### Summary of distance to the site's neighbours and maximum gap near the Fermi level across point defects in crystals that contain selenium

Entries: 9 point defects in crystals that contain selenium. Columns: distance to the site's neighbours and maximum gap near the Fermi level, as calculated with LDA in the unnamed plane-wave code.

| crystal | crystal structure | defect | mean distance to neighbours (Å) | max. gap near the Fermi level (eV) |
|---|---|---|---|---|
| Mo3Se2S4 | – | Te-doped, sheet, cell of 27 atoms | 2.681 | 1.733 |
| WSe2 | – | 11.1% Nb, sheet | 2.548 | 1.634 |
| Al2GaInTeSe3 | – | Sn-doped, sheet, cell of 32 atoms | 2.677 | 1.290 |
| Li3PSeS3 | Cm | Cl-doped, cell of 64 atoms | 2.409 | 1.061 |
| MoSe2 | P6_3/mmc | Te-doped, cell of 24 atoms | 2.675 | 0.701 |
| W2Se3S | P3m1 | Te-doped, cell of 24 atoms | 2.687 | 0.691 |
| BiSbTeSe2 | – | Hf-doped, sheet, cell of 35 atoms | 2.759 | 0.649 |
| ZnCdSe2 | P3m1 | S-doped, cell of 36 atoms | 2.398 | 0.610 |
| AlGaCu2Se4 | I-4 | Sb-doped, cell of 32 atoms | 2.512 | 0.366 |

Across these entries the maximum gap near the Fermi level and the distance to the site's neighbours vary without a clear pattern between them.